## Computed lattice parameter b and volume per atom for crystals of space group Ccce

This section records the lattice parameter b and volume per atom calculated for 10 crystals of space group Ccce. All values came from PET-MAD-S 1.6 calculations carried out in UPET.

\begin{tabular}{lrr}
\hline
crystal & b (Å) & volume per atom (Å³) \\
\hline
AuBi4 & 12.9093 & 29.9 \\
Ag4Bi & 15.1340 & 21.4 \\
AuPb4 & 12.5059 & 29.6 \\
PtSn4 & 11.6183 & 24.0 \\
PdSn4 & 11.6873 & 24.2 \\
AuSn4 & 12.0053 & 25.6 \\
PtPb4 & 12.5485 & 28.2 \\
PdPb4 & 12.4035 & 28.0 \\
AuGe4 & 10.8534 & 19.1 \\
Cd4Au & 12.9940 & 22.6 \\
\hline
\end{tabular}

No crystal in the table exceeded AuBi4 in volume per atom (29.9 Å³), and none fell below AuGe4 (19.1 Å³). Knowing the volume per atom of a crystal in this table gave little indication of its lattice parameter b.